Calculated ionisation energy, energy above the bulk and mean nearest-neighbour distance of sheets that contain selenium

The table lists the ionisation energy, energy above the bulk and mean nearest-neighbour distance of 7 sheets that contain selenium, calculated with LDA in SIESTA 5.4.2.

| crystal | form | ionisation energy (eV) | energy above the bulk (J/m²) | mean nearest-neighbour distance (Å) |
|---|---|---|---|---|
| PbSe | 2 layers | 4.568 | 0.472 | 2.8215 |
| Sb2Te2Se | 2 layers | 5.405 | 0.427 | 2.9558 |
| Bi2Te2Se | 3 layers | 5.221 | 0.369 | 3.0451 |
| Ge2Bi2Se5 | 2 layers | 5.402 | 0.348 | 2.8240 |
| GeSnSe4 | 2 layers | 5.897 | 0.311 | 2.6133 |
| SnSe2 | 4 layers | 5.882 | 0.299 | 2.7279 |
| Zr2HfSe6 | single layer | 5.812 | 0.271 | 2.6513 |

In general, the ionisation energy is lower where the mean nearest-neighbour distance is larger. One deviation concerns Sb2Te2Se and PbSe: with 2.9558 Å against 2.8215 Å, Sb2Te2Se has the larger mean nearest-neighbour distance, yet its ionisation energy, 5.405 eV, is higher than the 4.568 eV of PbSe. The mean nearest-neighbour distance ranges from 2.6133 Å for GeSnSe4 to 3.0451 Å for Bi2Te2Se.